We calculated the change in volume per atom, distance to the site's neighbours and maximum gap near the Fermi level of 17 point defects in crystals that contain tellurium with r2SCAN+rVV10, using VASP 6.6.1. The results are summarized in the table.

| crystal | crystal structure | defect | change in volume (%) | mean distance to neighbours (Å) | max. gap near the Fermi level (eV) |
|---|---|---|---|---|---|
| Te4S5 | P1 | 25% Sb | −5.1 | 2.48 | 0.4 |
| Ga2TeSe | P6_3mc | Sb-doped, +0.8% biaxial strain in the (0001) plane, cell of 32 atoms | −0.7 | 2.62 | 0.5 |
| IrTe6I3 | R-3c | Ru-doped, cell of 40 atoms | −0.5 | 2.67 | 0.9 |
| Ge4TeSeS2 | Pm | 6.25% Ga | −1.3 | 2.69 | 0.5 |
| WTe2 | P6_3/mmc | Sb-doped, cell of 24 atoms | −1.3 | 2.73 | 0.6 |
| Mg2ZnCd3Te6 | C222 | 16.7% Sb | −0.4 | 2.74 | 1.6 |
| GeBi3SbTe7 | P3m1 | 4.76% As | −2.8 | 2.82 | 0.3 |
| Sc4GeTe7 | P-3m1 | Sb-doped, cell of 36 atoms | −0.8 | 2.98 | 0.6 |
| SnSb2Te2Se2 | R3m | Bi-doped, cell of 28 atoms | −0.2 | 2.99 | 0.3 |
| GeSb2Te2S2 | R3m | Cu-doped, cell of 28 atoms | 0.1 | 3.02 | 0.2 |
| Ge4TeSe2S | Pm | I-doped, cell of 32 atoms | −0.5 | 3.03 | 0.4 |
| GeBi2Te4 | R-3m | In-doped, cell of 28 atoms | −1.1 | 3.05 | 0.7 |
| PbSb2Te4 | R-3m | Br-doped, cell of 28 atoms | 0.2 | 3.06 | 0.5 |
| GeSb4Te7 | P-3m1 | Bi-doped, cell of 48 atoms | 0.3 | 3.13 | 0.4 |
| Sb2Te2S | R3m | 25% Bi, +1.2% biaxial strain in the (0001) plane | −0.3 | 3.17 | 0.3 |
| GeSb2Te4 | R3m | 6.25% I | 1.2 | 3.24 | 0.2 |
| Sb2Te3 | R-3m | Hg-doped, cell of 35 atoms | −0.1 | 3.34 | 0.5 |

In most cases, a crystal whose distance to the site's neighbours is larger also has a larger change in volume per atom. The trend does not hold for GeBi3SbTe7 with 4.76% As and Sb-doped Ga2TeSe. Although GeBi3SbTe7 with 4.76% As has a larger distance to the site's neighbours (2.82 Å versus 2.62 Å), its change in volume per atom is smaller, at −2.8 % compared with −0.7 %. The largest change in volume per atom in the table belongs to GeSb2Te4 with 6.25% I, at 1.2 %, and the smallest to Te4S5 with 25% Sb, at −5.1 %.